Calculations with LDA in VASP were carried out for 8 crystals of space group Pmmm that contain cobalt. The table gives the resulting mean nearest-neighbour distance, formation energy and density. The mean atomic mass listed in the table is not a result of the calculations but follows directly from the chemical formula. The calculations give no indication of whether each of these crystals can be produced. Some of them have so far been described only in theory.

\begin{tabular}{lrrrr}
\hline
crystal & mean nearest-neighbour distance (Å) & mean atomic mass (u) & formation energy (eV/atom) & density (g/cm³) \\
\hline
Mn2CoPd & 2.47 & 68.8 & 0.3360 & 9.862 \\
TaCoAgRu & 2.62 & 112.2 & 0.0261 & 13.524 \\
CoNiCuPt & 2.53 & 94.1 & 0.0217 & 13.472 \\
Fe2CoNi2Pd3 & 2.50 & 75.9 & 0.0009 & 10.529 \\
CoNi4PdPt2 & 2.50 & 98.8 & -0.0359 & 13.801 \\
Mg2Co3Ni3C2 & 2.00 & 42.6 & -0.1943 & 6.895 \\
SrHfGa10Co2 & 2.53 & 77.2 & -0.3822 & 7.997 \\
MgCoO2 & 2.06 & 28.8 & -1.9682 & 5.458 \\
\hline
\end{tabular}

No crystal in the table exceeds the density of CoNi4PdPt2, which is 13.801 g/cm³, and none falls below that of MgCoO2, which is 5.458 g/cm³. As a rule, the crystals whose mean atomic mass is higher are also those whose density is higher. The tendency is not without exceptions. Not every pair follows the trend, however. TaCoAgRu has a higher mean atomic mass than CoNi4PdPt2, with 112.2 u compared with 98.8 u, but its density of 13.524 g/cm³ is lower than the 13.801 g/cm³ of CoNi4PdPt2.